Table: densities of crystals of space group P-3m1

Listed below are the densities of 7 crystals of space group P-3m1, as calculated with LDA in ABINIT. Keep in mind that the mean atomic mass comes from the chemical formula, not from the calculations.

| crystal | density (g/cm³) | mean atomic mass (u) |
|---|---|---|
| MnO2 | 4.81 | 28.98 |
| Mg3Sb2 | 4.21 | 63.29 |
| Al2O3 | 3.03 | 20.39 |
| MoS2 | 5.39 | 53.36 |
| La2O3 | 6.91 | 65.16 |
| Mo2C | 9.32 | 67.97 |
| NiO2 | 5.38 | 30.23 |

The density is highest for Mo2C (9.32 g/cm³) and lowest for Al2O3 (3.03 g/cm³). On the whole, a higher mean atomic mass tends to come with a higher density. An exception: Mg3Sb2 has a mean atomic mass of 63.29 u and NiO2 one of 30.23 u, so the mean atomic mass of Mg3Sb2 is higher. Even so, the density of Mg3Sb2 (4.21 g/cm³) is lower than that of NiO2 (5.38 g/cm³). The density of Mg3Sb2 is lower than that of NiO2, despite its heavier atoms. Its atoms take up more room (24.95 Å³ against 9.33 Å³ per atom), and since density is mean atomic mass divided by volume per atom, this is what decides it.